Table of substitution energy, change in volume per atom, distance to the site's neighbours and maximum atomic spin moment for point defects in crystals that contain manganese

The table below lists the substitution energy, change in volume per atom, distance to the site's neighbours and maximum atomic spin moment of 14 point defects in crystals that contain manganese, all calculated with PBEsol in VASP.

<table>
<tr><th>crystal</th><th>crystal structure</th><th>defect</th><th>substitution energy (eV)</th><th>change in volume (%)</th><th>mean distance to neighbours (Å)</th><th>max. spin moment of an atom (μB)</th></tr>
<tr><td>RbMnSb</td><td>P4/nmm</td><td>Mg-doped, −1.5% biaxial strain in the (001) plane, cell of 24 atoms</td><td>-0.9</td><td>0.520</td><td>2.82</td><td>3.81</td></tr>
<tr><td>MnAuSb</td><td>half-Heusler</td><td>Ti-doped, cell of 24 atoms</td><td>-0.6</td><td>0.077</td><td>2.76</td><td>4.07</td></tr>
<tr><td>MnPt3</td><td>Cu3Au type</td><td>Al-doped, cell of 32 atoms</td><td>-1.5</td><td>-0.040</td><td>2.74</td><td>3.67</td></tr>
<tr><td>MnGaNi</td><td>P6_3/mmc</td><td>Cu-doped, cell of 36 atoms</td><td>0.1</td><td>-0.124</td><td>2.65</td><td>3.07</td></tr>
<tr><td>MnAl2Cu</td><td>P4/mmm</td><td>Ni-doped, cell of 32 atoms</td><td>-0.9</td><td>-0.570</td><td>2.62</td><td>2.12</td></tr>
<tr><td>MnCoTe</td><td>half-Heusler</td><td>Ni-doped, cell of 24 atoms</td><td>-0.1</td><td>0.881</td><td>2.53</td><td>3.52</td></tr>
<tr><td>MnNi3</td><td>Cu3Au type</td><td>Cu-doped, cell of 32 atoms</td><td>0.6</td><td>-0.368</td><td>2.48</td><td>3.01</td></tr>
<tr><td>MnO</td><td>R-3m</td><td>Ag-doped, −3.6% biaxial strain in the (0001) plane, cell of 28 atoms</td><td>1.5</td><td>1.109</td><td>2.42</td><td>4.28</td></tr>
<tr><td>MnB2</td><td>P6/mmm</td><td>Fe-doped, cell of 24 atoms</td><td>0.7</td><td>-0.120</td><td>2.25</td><td>2.20</td></tr>
<tr><td>MnCO3</td><td>R-3c</td><td>Ga-doped, cell of 40 atoms</td><td>1.3</td><td>0.914</td><td>2.22</td><td>4.46</td></tr>
<tr><td>Mn6Ni16P7</td><td>Fm-3m</td><td>C-doped, cell of 29 atoms</td><td>2.8</td><td>-2.776</td><td>2.08</td><td>3.37</td></tr>
<tr><td>Na2Mn2AsP</td><td>P4mm</td><td>O-doped, cell of 24 atoms</td><td>-0.5</td><td>1.254</td><td>1.96</td><td>2.02</td></tr>
<tr><td>MnO2</td><td>P4_2/mnm</td><td>Ga-doped, cell of 24 atoms</td><td>0.8</td><td>1.241</td><td>1.94</td><td>2.43</td></tr>
<tr><td>Ti2MnNiO6</td><td>R3</td><td>V-doped, cell of 40 atoms</td><td>1.9</td><td>-0.559</td><td>1.94</td><td>4.22</td></tr>
</table>

The distance to the site's neighbours and the change in volume per atom do not appear to be related in any systematic way here. The mean change in volume per atom is -0.957 % among the 4 entries that contain nickel and 0.527 % among those that do not.

The defects considered here are neutral. Their energies are given for atoms exchanged with the pure elements.